Point defects in crystals that contain silicon: maximum gap near the Fermi level, distance to the site's neighbours and change in volume per atom

The following table gives maximum gap near the Fermi level, distance to the site's neighbours and change in volume per atom for 12 point defects in crystals that contain silicon, as calculated by the unnamed code at the PBE level.

| crystal | crystal structure | defect | max. gap near the Fermi level (eV) | mean distance to neighbours (Å) | change in volume (%) |
|---|---|---|---|---|---|
| ZnSiN2 | P3m1 | Ge-doped, cell of 36 atoms | 0.678 | 2.25 | 5.3 |
| TiSi2O6 | C2 | F-doped, cell of 36 atoms | 3.521 | 2.00 | 4.2 |
| SnSiO4 | Cmmm | 25% Ga | 1.741 | 2.02 | 3.5 |
| Si4GeC5 | P3m1 | Bi-doped, cell of 40 atoms | 1.174 | 2.19 | 3.4 |
| SiGe | P2_1 | Sb-doped, cell of 32 atoms | 0.469 | 2.64 | 2.0 |
| Si2SnC3 | Cm | Ga-doped, cell of 24 atoms | 1.043 | 2.06 | 1.4 |
| LiSiNO | Pca2_1 | Mn-doped, cell of 32 atoms | 1.423 | 2.11 | 1.2 |
| Si4GeSn | P3m1 | Al-doped, cell of 24 atoms | 0.216 | 2.46 | 0.8 |
| Si2GeO6 | C2 | 2.78% N | 2.822 | 1.78 | 0.4 |
| SiC | wurtzite | 4.17% P | 2.207 | 1.83 | −0.5 |
| Si | diamond | 3.12% P | 0.592 | 2.35 | −0.9 |
| SiGeSnN4 | P2_1/m | 25% B | 1.447 | 1.62 | −4.1 |

Distance to the site's neighbours and maximum gap near the Fermi level tend to move in opposite directions across the table. The tendency does not hold for F-doped TiSi2O6 compared with SiGeSnN4 with 25% B. Although F-doped TiSi2O6 has the larger distance to the site's neighbours (2.00 Å, against 1.62 Å for SiGeSnN4 with 25% B), its maximum gap near the Fermi level of 3.521 eV is larger than the 1.447 eV of SiGeSnN4 with 25% B. Among the crystals listed, maximum gap near the Fermi level is largest for F-doped TiSi2O6 and smallest for Al-doped Si4GeSn, with 3.521 eV and 0.216 eV respectively.